Effective electron mass, band gap and effective hole mass for crystals that contain tin

For 17 crystals that contain tin, the effective electron mass, band gap and effective hole mass were calculated in VASP with r2SCAN. The results are tabulated here. Before these calculations, each structure was relaxed with PBE. The mean atomic mass requires no calculation beyond the formula.

```
crystal	electron mass (mₑ)	band gap (eV)	mean atomic mass (u)	hole mass (mₑ)
ZnSnO2 (P3m1)	0.6	0.7	54.0	0.80
SiSn3O8 (R-3)	0.2	1.6	42.7	2.89
Sr2TiSnO6 (Amm2)	0.6	3.0	43.8	1.19
Sn2CO6 (C2)	0.4	2.3	38.4	3.25
SnPTe3 (P2_1/c)	0.4	0.7	106.5	1.16
Zn2GeSnO6 (Ima2)	0.3	2.2	41.8	2.18
BaSnO2 (R3m)	1.1	2.0	72.0	1.10
Sn2Pb3Te3Se2 (I4mm)	0.2	0.3	140.0	0.13
Si6SnC7 (R3m)	0.4	1.0	26.5	0.60
Si5SnC6 (P3m1)	0.3	0.6	27.6	0.59
HfSi2SnO8 (Cm)	0.5	3.4	40.1	4.18
HfTi2Sn3O9 (P4mm)	1.2	1.2	51.6	0.57
GeSnTeS (Cm)	0.2	0.6	87.8	0.14
Si2GeSnO8 (P2/m)	0.3	2.8	31.3	1.38
Na4SnS4 (P-42_1c)	0.4	2.6	37.7	1.10
ScSnSe2I (I-4m2)	0.2	0.9	89.7	0.29
CdSi2SnO7 (C2)	0.4	3.2	36.3	1.82
```

Sn2Pb3Te3Se2 sits at the bottom in effective hole mass with 0.13 mₑ. HfSi2SnO8 sits at the top with 4.18 mₑ. Where the band gap is larger, the effective hole mass is usually larger too. Sr2TiSnO6 has a larger band gap than SiSn3O8 (3.0 eV against 1.6 eV). Its effective hole mass is nevertheless smaller: 1.19 mₑ against 2.89 mₑ.